**On the density of states near the Fermi level and substitution energy of point defects in crystals that contain hafnium**

Calculations with r2SCAN in GPAW 26.7.0 provide the density of states near the Fermi level and substitution energy of 13 point defects in crystals that contain hafnium, which are set out in the table below.

```
crystal	crystal structure	defect	DOS within 0.4 eV of the Fermi level (states/eV per atom)	substitution energy (eV)
HfNbC2	P-6m2	Si-doped, cell of 36 atoms	0.359	1.778
ZrHfAl4C5	R3m	P-doped, cell of 33 atoms	0.104	0.122
Hf2Ge	I4/mcm	Nb-doped, cell of 24 atoms	0.382	0.312
HfTaC2	P4/mmm	B-doped, cell of 32 atoms	0.211	0.267
ZrHfTiN3	P3m1	Nb-doped, cell of 24 atoms	0.333	1.330
HfTi2CN2	I4/mmm	Se-doped, cell of 30 atoms	0.354	3.519
HfN	rock salt	Ni-doped, cell of 32 atoms	0.279	3.004
HfTiC2	R-3m	P-doped, cell of 28 atoms	0.151	0.483
Zr2HfN3	P-3m1	Pb-doped, cell of 24 atoms	0.279	6.850
HfV2	cubic Laves	Ta-doped, cell of 24 atoms	2.004	-0.507
HfTiW2O8	Cmmm	F-doped, cell of 24 atoms	0.307	-0.322
Hf4C3N	Pm-3m	Ti-doped, cell of 32 atoms	0.180	0.428
HfTiN2	P4/mmm	Nb-doped, cell of 32 atoms	0.386	1.286
```

No clear relation between the density of states near the Fermi level and the substitution energy emerges from these results. Averaging the substitution energy separately gives 2.736 eV for the 6 crystals that contain nitrogen and 0.305 eV for the rest of the table. Of all the crystals listed, Pb-doped Zr2HfN3 shows the highest substitution energy (6.850 eV), while the lowest substitution energy belongs to Ta-doped HfV2 (−0.507 eV).